Computed ionisation energy and band gap of selected films with (11-20) faces

The table lists the ionisation energy and band gap of 9 films with (11-20) faces, calculated with PBE+D3(BJ) in Quantum ESPRESSO. All structures used here had first been relaxed with PBE.

| crystal | crystal structure | film | ionisation energy (eV) | band gap (eV) |
|---|---|---|---|---|
| Cs2O(11-20) | – | 8 Å, Cs at the surface | 2.0 | 0.59 |
| BaHgO2(11-20) | R-3m | 8.4 Å | 4.2 | 2.17 |
| Ga2SbAs(11-20) | R3m | 8.5 Å | 4.7 | 0.76 |
| GaInAsP(11-20) | R3m | 12.4 Å | 5.1 | 0.94 |
| In2AsP(11-20) | R3m | 8.6 Å | 5.1 | 0.98 |
| CdTe(11-20) | wurtzite | 11.6 Å | 5.4 | 1.40 |
| MgZnO2(11-20) | P3m1 | 6.6 Å | 5.8 | 2.23 |
| Al4AsP3(11-20) | R3m | 3.9 Å | 5.9 | 2.19 |
| LiCl(11-20) | wurtzite | 11.8 Å | 7.6 | 5.86 |

As a tendency, the band gap increases with the ionisation energy, so crystals with a higher ionisation energy mostly show a larger band gap. GaInAsP(11-20) goes against this tendency: its ionisation energy is higher than that of BaHgO2(11-20) (5.1 eV against 4.2 eV), yet its band gap is smaller (0.94 eV against 2.17 eV). Among these crystals, the band gap is largest for LiCl(11-20) (5.86 eV) and smallest for Cs2O(11-20) (0.59 eV).